# Computed values of net spin moments per atom in crystals of space group P4/mmm

VASP was used with PBE to calculate net spin moments per atom. The calculations cover 13 crystals of space group P4/mmm. The table below gives the results. The mean atomic mass is fixed by the composition. The calculations play no part in it.

| crystal | net moment per atom (μB) | mean atomic mass (u) |
|---|---|---|
| KYCr2O6 | 0.40 | 32.80 |
| FeNiP4 | 0.00 | 39.74 |
| Sr2NbFeO6 | 0.38 | 42.00 |
| LaYV2O6 | 0.26 | 42.57 |
| La2MnAlO6 | 0.36 | 45.57 |
| Mn2ZnFeC | 1.21 | 48.62 |
| MnFe6Co | 2.05 | 56.12 |
| Zn3CoPd | 0.00 | 72.30 |
| CoNi2Cu4Pt | 0.31 | 78.20 |
| TbGa5Co | 0.82 | 80.93 |
| Ti2Co5NiW2 | 0.55 | 81.68 |
| CeIn5Rh | 0.12 | 116.73 |
| FeNi7Pt6 | 0.26 | 116.94 |

The mean net spin moment per atom is 1.21 μB for the 3 crystals that contain manganese and 0.31 μB for all others. In this table, the net spin moment per atom and the mean atomic mass show no clear relation.